The values in the following table, the volume per atom, maximum atomic spin moment, formation energy and degree of spin polarisation near the Fermi level of 7 crystals of space group P4/mmm that contain tungsten, were obtained from PBEsol calculations in GPAW 26.7.0.

\begin{tabular}{lrrrr}
\hline
crystal & volume per atom (Å³) & max. spin moment of an atom (μB) & formation energy (eV/atom) & degree of spin polarisation (\%) \\
\hline
Al5NiW2 & 14.311 & 0.2 & -0.13 & 22.77 \\
Al5CoW2 & 14.313 & 1.3 & -0.09 & 55.50 \\
Co6WMo & 11.207 & 0.2 & -0.07 & 3.76 \\
Co7W & 10.923 & 1.9 & 0.00 & 57.48 \\
Zn2FeW & 13.473 & 2.5 & 0.17 & 3.51 \\
CoNiW2 & 13.017 & 0.3 & 0.22 & 0.05 \\
Mn3Zn4W & 13.296 & 3.0 & 0.23 & 15.11 \\
\hline
\end{tabular}

On the whole, the maximum atomic spin moment is larger where the formation energy is higher, although the rule is not strict. Not every pair fits, however. Compared with Co7W, CoNiW2 has the higher formation energy, 0.22 eV/atom against 0.00 eV/atom, and still its maximum atomic spin moment of 0.3 μB is smaller than the 1.9 μB of Co7W. The highest formation energy belongs to Mn3Zn4W (0.23 eV/atom) and the lowest to Al5NiW2 (-0.13 eV/atom).